The table below lists the density, longitudinal speed of sound and elastic constant C33 of 18 crystals that contain arsenic, all calculated with PET-OMat-S in UPET.

```
crystal       structure  density (g/cm³)  longitudinal speed of sound (km/s)  C33 (GPa)
AlGa6Sb3As4         R3m            4.996                                4.36     109.35
ScZnAsSe            R3m            4.157                                4.02      95.38
ScAlAs2             R3m            3.523                                4.69     110.26
Nb2BiAsS4         P-3m1            5.945                                4.69     225.13
In2AgAsSe2        I-4m2            5.398                                3.55      59.35
CrCuAsI             R3m            5.803                                3.58      70.65
Al4SbAs3           P3m1            3.753                                5.31     126.24
Al2InAsP2          P3m1            3.603                                5.75     137.82
CaMg2As2          P-3m1            3.333                                5.37      84.20
NiAgAsI             R3m            6.842                                3.28     105.26
K4MgAsP             R3m            1.766                                3.80      34.47
Al2AsP            P-4m2            2.996                                6.60     112.69
In2AsP             R-3m            6.200                                3.95      87.62
Al3Ga3As2PN3       P31m            4.256                                5.94     220.42
Al2AgAsSe2        I-4m2            4.411                                4.43      79.81
Al2AsP              R3m            2.994                                6.60     147.76
Co2Cu2AsP          P4mm            7.897                                4.90     241.71
Ca4As2O          I4/mmm            3.355                                5.77     106.27
```

The mean longitudinal speed of sound is 3.75 km/s among the 3 crystals that contain silver and 5.02 km/s among the rest. There is a tendency in the table: a higher longitudinal speed of sound mostly comes with a higher elastic constant C33. The tendency does not hold for Al2AsP (P-4m2) and Co2Cu2AsP. The longitudinal speed of sound of Al2AsP (P-4m2) is higher, 6.60 km/s compared with 4.90 km/s, but its elastic constant C33, 112.69 GPa, is lower than that of Co2Cu2AsP, 241.71 GPa. We see the same kind of deviation for Ca4As2O relative to Nb2BiAsS4. Its longitudinal speed of sound is higher (5.77 km/s, compared with 4.69 km/s for Nb2BiAsS4), and still its elastic constant C33 is lower, at 106.27 GPa as opposed to 225.13 GPa.